Calculated lattice parameter a, maximum zone-centre phonon frequency without LO shift and minimum optical phonon frequency for crystals of space group Pm-3m that contain nitrogen

I used SevenNet 0.13.0 with SevenNet-0 to calculate the lattice parameter a, maximum zone-centre phonon frequency without LO shift and minimum optical phonon frequency of the 9 crystals of space group Pm-3m that contain nitrogen in this table.

```
crystal  a (Å)  max. phonon at Γ, no LO shift (cm⁻¹)  min. optical phonon at Γ (cm⁻¹)
Cr3GaN   3.827                                   611                               61
V4N      3.881                                   529                              103
TiGa3N4  4.280                                   413                              115
Mg3GaN   4.345                                   281                               91
Zr3CrN4  4.532                                   410                             -131
Zr3InN4  4.629                                   389                               79
Ca3PN    4.708                                   364                              106
Ca3AsN   4.763                                   314                               79
Ca3BiN   4.919                                   273                               79
```

Sorting by lattice parameter a roughly reverses the order by maximum zone-centre phonon frequency without LO shift, since larger lattice parameters a tend to come with lower maximum zone-centre phonon frequencies without LO shift. I note Zr3InN4 against Mg3GaN as an exception: the lattice parameter a is 4.629 Å vs. 4.345 Å, so the lattice parameter a of Zr3InN4 is larger, while its maximum zone-centre phonon frequency without LO shift, 389 cm⁻¹, is higher than the 281 cm⁻¹ I get for Mg3GaN.

I list imaginary phonon frequencies as negative numbers here. Wherever one appears, the structure is not stable as it stands.